## Table: ionisation energy, electron affinity and minimum direct gap of films that contain arsenic

Each row of the table is one of 12 films that contain arsenic. The columns hold ionisation energy, electron affinity and minimum direct gap, and these were computed in GPAW with PBEsol. The atomic positions and cell shapes had already been relaxed with r2SCAN. The present calculations start from those structures.

```
crystal	crystal structure	film	ionisation energy (eV)	electron affinity (eV)	minimum direct gap (eV)
Ga2AsN(11-20)	P3m1	5.4 Å	5.1	4.5	1.0
Ga3InSb2As2(11-20)	P3m1	4.3 Å	5.2	3.7	1.5
BeSiAs2(110)	I-42d	3.8 Å	5.6	4.2	1.5
AlIn2Sb2As(010)	Imm2	19.8 Å	4.6	4.3	0.3
GaIn2SbAs2(010)	Cm	4.3 Å	4.9	3.6	1.6
GaAlAs2(100)	Pmn2_1	4.0 Å	5.4	3.6	1.9
Al2GaSb2As(010)	Imm2	12.7 Å	4.7	4.2	0.7
Al2Ga2AsP3(010)	Cm	3.9 Å	5.7	3.6	2.2
AlGa2Sb2As(11-20)	P3m1	6.4 Å	4.8	4.6	0.4
Ga6As5P(010)	Cm	6.0 Å	5.1	4.8	0.7
AlInAsP(100)	Pmn2_1	10.2 Å	5.3	4.2	1.1
Ga2In2SbAs3(010)	Cm	10.6 Å	4.7	4.1	0.7
```

On the whole, a higher ionisation energy goes with a larger minimum direct gap in this table. A few crystals may not follow this. AlInAsP(100) and GaIn2SbAs2(010) go against this tendency. AlInAsP(100) has the higher ionisation energy of the two (5.3 eV and 4.9 eV), but its minimum direct gap of 1.1 eV is smaller than that of GaIn2SbAs2(010), which is 1.6 eV.